For 10 crystals that contain copper, the table reports volume per atom and density as obtained from calculations with PBE. These calculations were carried out in SIESTA 5.4.2. Mean atomic masses are fixed by the composition. They do not depend on the calculations.

| crystal | volume per atom (Å³) | density (g/cm³) | mean atomic mass (u) |
|---|---|---|---|
| Ga2Cu3Ag3 (P-6m2) | 15.2 | 8.94 | 81.7 |
| InCu2Au2Sn (I4mm) | 18.7 | 11.14 | 125.8 |
| Cu4Au3PdSn4 (Amm2) | 18.3 | 10.77 | 118.9 |
| CsCuBr3 (P6_3/mmc) | 31.8 | 4.55 | 87.2 |
| CuI (zinc blende) | 29.6 | 5.34 | 95.2 |
| MgCu4Sn (F-43m) | 14.8 | 7.42 | 66.2 |
| CuBiS2 (P4/mmm) | 21.5 | 6.50 | 84.2 |
| Al3CuPtRh3 (P4mm) | 13.7 | 9.84 | 81.0 |
| Al3Cu3Pt2 (P-6m2) | 15.2 | 9.03 | 82.7 |
| Li4Cu2GeSb (P-4m2) | 14.8 | 4.90 | 43.7 |

Crystals with a higher mean atomic mass tend to have a larger volume per atom. The trend does not hold for InCu2Au2Sn relative to CsCuBr3. The mean atomic mass is higher for InCu2Au2Sn (125.8 u) than for CsCuBr3 (87.2 u). The volume per atom of InCu2Au2Sn (18.7 Å³) is nonetheless smaller than that of CsCuBr3 (31.8 Å³).